The table lists 8 films that contain aluminium with their mean nearest-neighbour distance and surface energy. We calculated these values with CHGNet 0.3.0+D3(BJ), using the chgnet package.

| crystal | crystal structure | film | mean nearest-neighbour distance (Å) | surface energy (J/m²) |
|---|---|---|---|---|
| AlSb(110) | zinc blende | 6.6 Å | 2.6245 | 0.542 |
| Ga3AlAs4(11-20) | P3m1 | 6.1 Å | 2.4370 | 0.540 |
| AlP(10-10) | wurtzite | 6.7 Å | 2.3365 | 0.739 |
| Al2GaAsP2(11-20) | P3m1 | 7.9 Å | 2.3446 | 0.703 |
| AlGa4InN6(010) | Cm | 9.8 Å | 1.9160 | 1.351 |
| Al4GaAs5(100) | Imm2 | 6.0 Å | 2.4257 | 0.677 |
| Al2Ga2SbAsP2(010) | Cm | 8.0 Å | 2.3793 | 0.615 |
| TaAlO4(001) | P2/c | 9.8 Å | 1.8669 | 1.446 |

Among these crystals, the surface energy is highest for TaAlO4(001) (1.446 J/m²). It is lowest for Ga3AlAs4(11-20) (0.540 J/m²). A larger mean nearest-neighbour distance usually goes with a lower surface energy in this set. The trend does not hold for AlSb(110) and Ga3AlAs4(11-20). AlSb(110) has a mean nearest-neighbour distance of 2.6245 Å, which is larger than the 2.4370 Å of Ga3AlAs4(11-20). Its surface energy of 0.542 J/m² is still higher than the 0.540 J/m² of Ga3AlAs4(11-20). We separate the 4 crystals that contain arsenic from the rest. Their mean surface energy is 0.634 J/m², against 1.020 J/m² for the others.